For 13 crystals that contain cobalt, the table gives the net spin moments per atom as calculated with r2SCAN using VASP. Before these calculations, the structures had been relaxed with PBE+U. The column of mean atomic mass is taken from the formula of each crystal.

<table>
<tr><th>crystal</th><th>structure</th><th>mean atomic mass (u)</th><th>net moment per atom (μB)</th></tr>
<tr><td>Rb6CoIr3O12</td><td>R-3</td><td>60.93</td><td>0.00</td></tr>
<tr><td>Cs3MnCo2F9</td><td>P6_3/mmc</td><td>49.50</td><td>0.00</td></tr>
<tr><td>VCoBiO6</td><td>P4_2nm</td><td>46.09</td><td>0.46</td></tr>
<tr><td>Cs2KCo2F9</td><td>P6_3/mmc</td><td>42.41</td><td>0.57</td></tr>
<tr><td>InCo6O8</td><td>I4/mmm</td><td>39.76</td><td>0.05</td></tr>
<tr><td>VCoRhO4</td><td>Imma</td><td>39.54</td><td>0.00</td></tr>
<tr><td>ZrCo2O4</td><td>P4_1</td><td>39.01</td><td>0.00</td></tr>
<tr><td>ScCo2SbO6</td><td>R3</td><td>38.06</td><td>0.00</td></tr>
<tr><td>Co5NiO8</td><td>R3m</td><td>34.38</td><td>0.07</td></tr>
<tr><td>KMnCoO4</td><td>Pmmn</td><td>31.00</td><td>0.43</td></tr>
<tr><td>K3MnCo2F9</td><td>P6_3/mmc</td><td>30.74</td><td>0.73</td></tr>
<tr><td>Ca7VCo2O12</td><td>R32</td><td>29.15</td><td>0.04</td></tr>
<tr><td>Ca2CoSi2O7</td><td>P-42_1m</td><td>25.60</td><td>0.00</td></tr>
</table>

For KMnCoO4 and K3MnCo2F9, the mean atomic mass is close, at 31.00 u and 30.74 u. The net spin moment per atom, at 0.43 μB and 0.73 μB, is not. No clear link between the mean atomic mass and the net spin moment per atom appears in these data.